**A survey of crystals of space group Pm: computed effective hole mass, band gap and effective electron mass**

Gathered in the table are 6 crystals of space group Pm, together with their effective hole mass, band gap and effective electron mass as calculated with GPAW using WC. Before these calculations, all structures were relaxed using r2SCAN. The column of mean atomic masses derives from the formulas and not from the calculations.

\begin{tabular}{lrrrr}
\hline
crystal & hole mass (mₑ) & band gap (eV) & electron mass (mₑ) & mean atomic mass (u) \\
\hline
Al3GaSb2As2 & 0.147 & 0.30 & 0.07 & 68.0 \\
Al3GaSb3As & 0.169 & 0.46 & 0.14 & 73.9 \\
Sc3Al3GaBN8 & 1.602 & 2.32 & 0.32 & 25.5 \\
Bi4Se4I3Cl & 1.046 & 1.41 & 0.35 & 130.7 \\
Bi4Se4ICl3 & 1.737 & 1.38 & 0.37 & 115.4 \\
Sc3Al3B2N8 & 1.449 & 2.00 & 0.45 & 21.8 \\
\hline
\end{tabular}

Al3GaSb2As2 has the smallest effective hole mass in the table, 0.147 mₑ, whereas that of Bi4Se4ICl3, 1.737 mₑ, is the largest. On the whole, the effective electron mass and the effective hole mass rise together: where the effective electron mass is larger, the effective hole mass is usually larger too.

One pair that goes against it is Bi4Se4I3Cl and Sc3Al3GaBN8. Although Bi4Se4I3Cl has the larger effective electron mass, 0.35 mₑ compared with 0.32 mₑ, its effective hole mass of 1.046 mₑ is smaller than the 1.602 mₑ of Sc3Al3GaBN8. For the 3 crystals that contain gallium, the mean effective hole mass comes to 0.639 mₑ, and for the remaining crystals to 1.411 mₑ.